### Mean nearest-neighbour distance and elastic constant C13 in crystals of space group P3m1, calculated values

Listed below are 9 crystals of space group P3m1 with their mean nearest-neighbour distance and elastic constant C13, all calculated in UPET 0.3.1 with PET-OMAD-S.

```
crystal     mean nearest-neighbour distance (Å)  C13 (GPa)
TaSi2Ge2C                                2.1782         34
BeCd2Te2Se                               2.5718         34
AlGa2As2P                                2.4067         36
Ga3InB2As6                               2.2816         37
MgZn2CdS4                                2.3622         44
In6PN5                                   2.1886         75
NbGaC2                                   2.0173        103
HfMoC                                    2.1679        125
WSiN2                                    1.8201        139
```

For TaSi2Ge2C and HfMoC, the mean nearest-neighbour distance is close, at 2.1782 Å and 2.1679 Å. The elastic constant C13, at 34 GPa and 125 GPa, is not. Crystals with a larger mean nearest-neighbour distance tend to have a lower elastic constant C13, though not in every case. MgZn2CdS4 runs against this: its mean nearest-neighbour distance is larger than that of TaSi2Ge2C (2.3622 Å against 2.1782 Å), yet its elastic constant C13 is higher (44 GPa against 34 GPa).

The calculations do not establish that each of these crystals can be made, and some exist only on paper.